Below you'll find maximum atomic spin moment, density of states near the Fermi level and work function of 18 films that contain iron, as calculated with PBE in SIESTA. All calculations start from structures already relaxed with PBEsol.

```json
[
  {"crystal": "CsFe2SiAs(100)", "crystal structure": "I4mm", "film": "7.3 Å", "max. spin moment of an atom (μB)": 2.46, "DOS within 0.2 eV of the Fermi level (states/eV per atom)": 0.76, "work function (eV)": 2.7},
  {"crystal": "MnFeCo(100)", "crystal structure": "Fmm2", "film": "5.5 Å", "max. spin moment of an atom (μB)": 3.89, "DOS within 0.2 eV of the Fermi level (states/eV per atom)": 1.33, "work function (eV)": 3.5},
  {"crystal": "Fe2CoO3(001)", "crystal structure": "I4/mmm", "film": "19.0 Å", "max. spin moment of an atom (μB)": 3.69, "DOS within 0.2 eV of the Fermi level (states/eV per atom)": 0.69, "work function (eV)": 3.7},
  {"crystal": "FeCo(001)", "crystal structure": "P2/c", "film": "8.0 Å", "max. spin moment of an atom (μB)": 2.96, "DOS within 0.2 eV of the Fermi level (states/eV per atom)": 0.92, "work function (eV)": 4.0},
  {"crystal": "FeNi(110)", "crystal structure": "P4/mmm", "film": "3.4 Å", "max. spin moment of an atom (μB)": 2.93, "DOS within 0.2 eV of the Fermi level (states/eV per atom)": 1.31, "work function (eV)": 4.3},
  {"crystal": "FeGe2(101)", "crystal structure": "I4/mcm", "film": "3.7 Å", "max. spin moment of an atom (μB)": 1.88, "DOS within 0.2 eV of the Fermi level (states/eV per atom)": 0.63, "work function (eV)": 4.3},
  {"crystal": "CrFeTe2(10-10)", "crystal structure": "P-3m1", "film": "13.9 Å", "max. spin moment of an atom (μB)": 3.27, "DOS within 0.2 eV of the Fermi level (states/eV per atom)": 0.75, "work function (eV)": 4.4},
  {"crystal": "FeSb(10-10)", "crystal structure": "NiAs type", "film": "6.8 Å", "max. spin moment of an atom (μB)": 2.03, "DOS within 0.2 eV of the Fermi level (states/eV per atom)": 1.50, "work function (eV)": 4.4},
  {"crystal": "Fe3Co2Ni(100)", "crystal structure": "Cmmm", "film": "5.7 Å", "max. spin moment of an atom (μB)": 3.01, "DOS within 0.2 eV of the Fermi level (states/eV per atom)": 0.97, "work function (eV)": 4.5},
  {"crystal": "FePt2Mo(110)", "crystal structure": "P4/mmm", "film": "7.7 Å", "max. spin moment of an atom (μB)": 3.10, "DOS within 0.2 eV of the Fermi level (states/eV per atom)": 0.83, "work function (eV)": 4.5},
  {"crystal": "Fe2NiSi(110)", "crystal structure": "F-43m", "film": "5.9 Å", "max. spin moment of an atom (μB)": 2.95, "DOS within 0.2 eV of the Fermi level (states/eV per atom)": 0.74, "work function (eV)": 4.6},
  {"crystal": "MnFeCo2(010)", "crystal structure": "–", "film": "8 Å, Mn at the surface", "max. spin moment of an atom (μB)": 3.37, "DOS within 0.2 eV of the Fermi level (states/eV per atom)": 0.90, "work function (eV)": 4.6},
  {"crystal": "GaFe3(111)", "crystal structure": "Cu3Au type", "film": "8.3 Å", "max. spin moment of an atom (μB)": 2.54, "DOS within 0.2 eV of the Fermi level (states/eV per atom)": 0.88, "work function (eV)": 4.6},
  {"crystal": "Fe3Si(110)", "crystal structure": "Fm-3m", "film": "5.9 Å", "max. spin moment of an atom (μB)": 2.63, "DOS within 0.2 eV of the Fermi level (states/eV per atom)": 0.91, "work function (eV)": 4.6},
  {"crystal": "Fe3Os3Ge2(111)", "crystal structure": "–", "film": "8 Å, Os at the surface", "max. spin moment of an atom (μB)": 2.29, "DOS within 0.2 eV of the Fermi level (states/eV per atom)": 1.04, "work function (eV)": 4.6},
  {"crystal": "MnFeP2(010)", "crystal structure": "Pmn2_1", "film": "15.5 Å", "max. spin moment of an atom (μB)": 2.14, "DOS within 0.2 eV of the Fermi level (states/eV per atom)": 0.71, "work function (eV)": 4.7},
  {"crystal": "Fe2NiPt(110)", "crystal structure": "Pmmm", "film": "8.5 Å", "max. spin moment of an atom (μB)": 2.93, "DOS within 0.2 eV of the Fermi level (states/eV per atom)": 0.83, "work function (eV)": 4.9},
  {"crystal": "FePt(101)", "crystal structure": "P4/mmm", "film": "13.1 Å", "max. spin moment of an atom (μB)": 3.06, "DOS within 0.2 eV of the Fermi level (states/eV per atom)": 0.77, "work function (eV)": 4.9}
]
```

The largest maximum atomic spin moment in the table belongs to MnFeCo(100) at 3.89 μB, and the smallest to FeGe2(101) at 1.88 μB. Work function and maximum atomic spin moment show no clear relation here.